**Computed minimum optical phonon frequency, formation energy and Young's modulus for crystals of space group Amm2 that contain oxygen**

Calculated values of minimum optical phonon frequency, formation energy and Young's modulus are given below for 6 crystals of space group Amm2 that contain oxygen. All calculations were performed with PBE in VASP 6.6.1.

```
crystal    min. optical phonon at Γ (cm⁻¹)  formation energy (eV/atom)  Young's modulus (GPa)
Ba2TiPbO6                            69.43                       −2.40                 141.39
ZnBe3O4                             109.70                       −2.31                 206.43
ScNbSn2O6                            64.49                       −2.30                  75.13
ScNbGe2O6                            87.64                       −2.24                  70.99
NbInPb2O6                            47.41                       −1.81                  64.04
CaZn3O4                              54.38                       −1.73                  71.99
```

The minimum optical phonon frequency is highest for ZnBe3O4 and lowest for NbInPb2O6, with values of 109.70 cm⁻¹ and 47.41 cm⁻¹ respectively. Where the minimum optical phonon frequency is higher, the formation energy is usually lower. An exception is seen for ZnBe3O4 and Ba2TiPbO6: ZnBe3O4 has the higher minimum optical phonon frequency of the two (109.70 cm⁻¹ against 69.43 cm⁻¹), yet its formation energy is higher (−2.31 eV/atom against −2.40 eV/atom). Calculations of this kind leave open whether all of these crystals can be made, and some of them exist only on paper.